This table collects the elastic constant C33, elastic constant C13, minimum optical phonon frequency and elastic constant C11 of 7 crystals that contain zirconium. The values come from SevenNet-0 calculations carried out in SevenNet 0.13.0.

```
crystal,structure,C33 (GPa),C13 (GPa),min. optical phonon at Γ (cm⁻¹),C11 (GPa)
ZrNbV2N4,P4/mmm,683,212.4,-52.90,403.84
ZrVCN,P3m1,599,173.8,98.45,396.90
ZrMoN2,P4/nmm,339,155.5,51.78,367.64
ZrHf2N2,R3m,229,125.3,73.13,287.54
Zr2SeC,P6_3/mmc,273,94.9,61.07,210.11
BaZrO2F2,R3m,180,86.2,61.75,134.48
ZrHfAsC,P4/mmm,346,42.6,-156.90,251.31
```

A higher elastic constant C11 generally goes with a higher elastic constant C13. Compare ZrHfAsC and Zr2SeC. The elastic constant C11 is higher for ZrHfAsC (251.31 GPa) than for Zr2SeC (210.11 GPa), while the elastic constant C13 is lower for ZrHfAsC (42.6 GPa) than for Zr2SeC (94.9 GPa).

Some frequencies in the table are negative. These represent imaginary frequencies, and they indicate that the structure cannot remain stable in this form.